## Results for aluminium vacancies: defect formation energy and maximum gap near the Fermi level

This table holds calculated defect formation energy and maximum gap near the Fermi level for 14 aluminium vacancies, obtained with PBEsol in VASP 6.6.1.

| crystal | crystal structure | defect | defect formation energy (eV) | max. gap near the Fermi level (eV) |
|---|---|---|---|---|
| KAlF4 | P4/mbm | Al vacancy, cell of 23 atoms | 16.57 | 5.84 |
| NaAlSi2O6 | C2/c | Al vacancy, cell of 39 atoms | 13.48 | 5.07 |
| SrAl4O7 | C2/c | Al vacancy (site 2 of 2), cell of 23 atoms | 13.11 | 3.50 |
| ScAlBi2O6 | R3 | Al vacancy, cell of 39 atoms | 10.67 | 2.20 |
| AlN | wurtzite | Al vacancy, +1% biaxial strain in the (0001) plane, cell of 35 atoms | 9.57 | 3.19 |
| GaAlN2 | C222 | Al vacancy, −1.5% biaxial strain in the (110) plane, cell of 31 atoms | 9.42 | 2.10 |
| Al5InN6 | Cm | Al vacancy (site 1 of 5), cell of 35 atoms | 9.29 | 2.03 |
| ZnAl2S4 | spinel | Al vacancy, cell of 27 atoms | 6.35 | 1.98 |
| AlP | I-4m2 | Al vacancy, −2% biaxial strain in the (001) plane, cell of 31 atoms | 4.95 | 0.93 |
| Al2AsP | R3m | Al vacancy (next to 1 As and 3 P), +1.2% biaxial strain in the (0001) plane, cell of 51 atoms | 4.74 | 1.15 |
| Al2GaAs3 | Imm2 | Al vacancy, cell of 29 atoms | 3.94 | 1.12 |
| Ga3AlAs4 | R3m | Al vacancy, cell of 31 atoms | 3.63 | 0.36 |
| AlGa2As3 | Cm | Al vacancy (site 1 of 2), cell of 23 atoms | 3.53 | 0.44 |
| Al2SeS | – | Al vacancy (next to 1 Al and 3 Se), sheet, cell of 35 atoms | 2.51 | 1.57 |

As a tendency, crystals with a larger maximum gap near the Fermi level also showed a higher defect formation energy. A counterexample was the Al vacancy in Al2SeS compared with the Al vacancy in AlP. Its maximum gap near the Fermi level of 1.57 eV exceeded the 0.93 eV of the Al vacancy in AlP, but its defect formation energy of 2.51 eV was lower than the 4.95 eV of the Al vacancy in AlP. The smallest maximum gap near the Fermi level in the table belonged to the Al vacancy in Ga3AlAs4 (0.36 eV), the largest to the Al vacancy in KAlF4 (5.84 eV). All defects were treated as neutral, with energies referred to exchange of atoms with the pure elements.